## Results for crystals that contain lead: volume per atom and density

The following table gives calculated values for 10 crystals that contain lead: the volume per atom and density, obtained with PBEsol+D3(BJ) in GPAW. Unlike the other columns, the mean atomic mass comes from the formula alone and was not calculated.

```
crystal                     volume per atom (Å³)  mean atomic mass (u)  density (g/cm³)
CsPbBr3 (cubic perovskite)                 39.05                115.96              4.9
CsPbCl3 (cubic perovskite)                 34.02                 89.29              4.4
PbTe (rock salt)                           31.78                167.40              8.7
PbTe (CsCl type)                           28.01                167.40              9.9
PbS (rock salt)                            24.66                119.63              8.1
PbF2 (fluorite)                            16.50                 81.73              8.2
BaPbO3 (cubic perovskite)                  15.31                 78.51              8.5
PbZrO3 (cubic perovskite)                  13.88                 69.28              8.3
PbO2 (rutile)                              13.81                 79.73              9.6
HfPbO3 (cubic perovskite)                  13.80                 86.74             10.4
```

As a tendency, a higher mean atomic mass goes with a larger volume per atom. A few crystals may depart from it. Compare HfPbO3 with BaPbO3: the mean atomic mass is higher for HfPbO3 (86.74 u) than for BaPbO3 (78.51 u), while the volume per atom of HfPbO3 (13.80 Å³) is smaller than that of BaPbO3 (15.31 Å³). This is an exception to the tendency. The largest volume per atom belongs to CsPbBr3, at 39.05 Å³. The smallest volume per atom belongs to HfPbO3, at 13.80 Å³.